Mean nearest-neighbour distances of crystals that contain aluminium from calculation

Using UPET with PET-MAD-S 1.6, we calculated the mean nearest-neighbour distances of 9 crystals that contain aluminium, and the results are collected in the table. Mean atomic mass is not a calculated result but follows from the chemical formula.

\begin{tabular}{lrr}
\hline
crystal & mean nearest-neighbour distance (Å) & mean atomic mass (u) \\
\hline
La2AlAs3 (P-6m2) & 2.932 & 88.3 \\
Al5Ga3As8 (Cm) & 2.456 & 59.0 \\
K2AlIn (F-43m) & 3.381 & 55.0 \\
AlCu3 (Cu3Au type) & 2.578 & 54.4 \\
TaAlO4 (Cm) & 1.810 & 45.3 \\
Al2AsN (Pmn2\_1) & 2.034 & 35.7 \\
Al6AsP5 (Pmm2) & 2.377 & 32.6 \\
Al5GaP6 (P3m1) & 2.369 & 32.5 \\
AlBP2 (R3m) & 2.080 & 24.9 \\
\hline
\end{tabular}

Sorting by mean atomic mass shows a tendency: the higher the mean atomic mass, the larger the mean nearest-neighbour distance, with some departures. For TaAlO4 (mean atomic mass 45.3 u, mean nearest-neighbour distance 1.810 Å) and Al5GaP6 (mean atomic mass 32.5 u, mean nearest-neighbour distance 2.369 Å), the tendency fails: the higher mean atomic mass belongs to TaAlO4, yet its mean nearest-neighbour distance is smaller. At 3.381 Å, the mean nearest-neighbour distance of K2AlIn is the largest listed. TaAlO4 sits at the other end with 1.810 Å.